Calculations with PBE+D3 in CP2K 2026.2 supply the density, mean nearest-neighbour distance and minimum direct gap of 11 crystals of three elements, and these values make up the table below. The mean atomic mass requires no calculation of the kind described above, since it is fixed by the formula.

| crystal | structure | mean atomic mass (u) | density (g/cm³) | mean nearest-neighbour distance (Å) | minimum direct gap (eV) |
|---|---|---|---|---|---|
| LiAlCl4 | P-4m2 | 29 | 2.4 | 2.34 | 1.6 |
| BiPF10 | P-1 | 36 | 3.9 | 1.79 | 1.8 |
| LiAgF2 | R-3m | 38 | 5.2 | 2.04 | 3.0 |
| Zn5CdS6 | P3m1 | 53 | 4.3 | 2.35 | 1.6 |
| K5AgSe3 | P-62m | 60 | 2.8 | 3.00 | 1.1 |
| CsRbF2 | R-3m | 64 | 4.1 | 2.94 | 5.5 |
| GaIn2P3 | P3m1 | 65 | 4.5 | 2.47 | 0.4 |
| Cs4As3Cl3 | Cm | 86 | 3.3 | 3.10 | 0.4 |
| CsCdBr3 | cubic perovskite | 97 | 4.6 | 3.02 | 1.1 |
| GaCuTe2 | I-42d | 97 | 5.8 | 2.61 | 0.3 |
| InBiSe3 | P2_1/m | 112 | 6.8 | 2.79 | 0.4 |

A higher mean atomic mass is generally accompanied by a larger mean nearest-neighbour distance in this table. Consider, as a counterexample, GaCuTe2 and K5AgSe3. The mean atomic mass is 97 u for GaCuTe2 and 60 u for K5AgSe3, whereas the mean nearest-neighbour distance is 2.61 Å and 3.00 Å, so the mean nearest-neighbour distance of GaCuTe2 is smaller despite its higher mean atomic mass. Of the crystals in the table, Cs4As3Cl3 has the largest mean nearest-neighbour distance, at 3.10 Å, and BiPF10 the smallest, at 1.79 Å.